Here you will find 12 mercury-doped crystals, each with its distance to the site's neighbours and substitution energy. None of these values are measured. They come from MACE-MPA-0 calculations run in MACE.

```
crystal     crystal structure                             defect  mean distance to neighbours (Å)  substitution energy (eV)
AlGa2N3                Cmc2_1         Hg-doped, cell of 24 atoms                             2.20                       6.7
GaAlN2                 Pmc2_1         Hg-doped, cell of 32 atoms                             2.23                       4.7
AlGaIn2O6               P-6m2         Hg-doped, cell of 30 atoms                             2.36                       4.2
AlGaO3                      –  Hg-doped, sheet, cell of 35 atoms                             2.18                       4.0
SrLi4S2Br2             P4/mmm         Hg-doped, cell of 36 atoms                             2.88                       2.5
CdO                 rock salt         Hg-doped, cell of 32 atoms                             2.44                       1.9
GaPt                    P2_13         Hg-doped, cell of 32 atoms                             2.82                       1.7
ZnAg2SiS4                  Pc         Hg-doped, cell of 32 atoms                             2.58                       1.3
InTlTe2                I4/mcm         Hg-doped, cell of 32 atoms                             3.66                       0.9
InCuTe2                 I-42d         Hg-doped, cell of 32 atoms                             2.86                       0.5
Cu3AsSe4                I-42m         Hg-doped, cell of 32 atoms                             2.67                       0.3
Mg2Al5                 I4/mmm         Hg-doped, cell of 35 atoms                             3.01                       0.1
```

Hg-doped InTlTe2 has the largest distance to the site's neighbours in the table, at 3.66 Å. The smallest distance to the site's neighbours belongs to Hg-doped AlGaO3, at 2.18 Å. The distance to the site's neighbours and the substitution energy mostly move in opposite directions: a larger distance to the site's neighbours usually comes with a lower substitution energy. Hg-doped SrLi4S2Br2 and Hg-doped ZnAg2SiS4 go against this tendency. Hg-doped SrLi4S2Br2 has the larger distance to the site's neighbours of the two (2.88 Å against 2.58 Å), yet its substitution energy (2.5 eV) is higher than that of Hg-doped ZnAg2SiS4 (1.3 eV). The same happens for Hg-doped GaAlN2 and Hg-doped AlGaO3. Although Hg-doped GaAlN2 has a larger distance to the site's neighbours (2.23 Å, against 2.18 Å for Hg-doped AlGaO3), its substitution energy is higher, at 4.7 eV compared with 4.0 eV. The 5 crystals that contain gallium have a mean distance to the site's neighbours of 2.36 Å. The others have a mean of 2.87 Å. Hg-doped AlGa2N3 and Hg-doped AlGaO3 have nearly the same distance to the site's neighbours (2.20 Å and 2.18 Å) but clearly different substitution energies: 6.7 eV and 4.0 eV.